### Formation energy, band gap, volume per atom and density of crystals that contain strontium from calculation

Using HSE06 in VASP, we calculated the formation energy, band gap, volume per atom and density of 11 crystals that contain strontium, which the table below summarizes.

| crystal | structure | formation energy (eV/atom) | band gap (eV) | volume per atom (Å³) | density (g/cm³) |
|---|---|---|---|---|---|
| Sr2SnO4 | I4/mmm | −2.4684 | 4.53 | 14.85 | 5.7 |
| Sr2ZrSnO6 | P4/mmm | −2.8618 | 4.36 | 13.79 | 5.8 |
| Sr2HfTiO6 | I4/m | −3.4272 | 4.27 | 12.69 | 6.5 |
| SrCaTi2O6 | I-42m | −3.3056 | 3.66 | 11.50 | 4.6 |
| SrSnO3 | Imma | −2.3137 | 3.49 | 13.25 | 6.4 |
| Sr2CuAuO4 | C2/m | −1.6146 | 2.58 | 15.17 | 6.8 |
| Sr2LuFeO6 | Fm-3m | −2.4739 | 1.81 | 12.70 | 6.6 |
| SrGe2PbO6 | Fm-3m | −1.8301 | 1.24 | 11.13 | 8.0 |
| SrCa2PN | P4/mmm | −0.9777 | 1.16 | 22.55 | 3.1 |
| SrCa2SbN | P4/mmm | −1.0922 | 0.94 | 24.63 | 4.1 |
| Sr2AuAs | Heusler | −1.0065 | 0.80 | 27.86 | 6.7 |

A higher formation energy is, in most cases, accompanied by a larger volume per atom. Compared with Sr2ZrSnO6, SrGe2PbO6 has a higher formation energy (−1.8301 eV/atom against −2.8618 eV/atom) but a smaller volume per atom (11.13 Å³ against 13.79 Å³), contrary to the trend.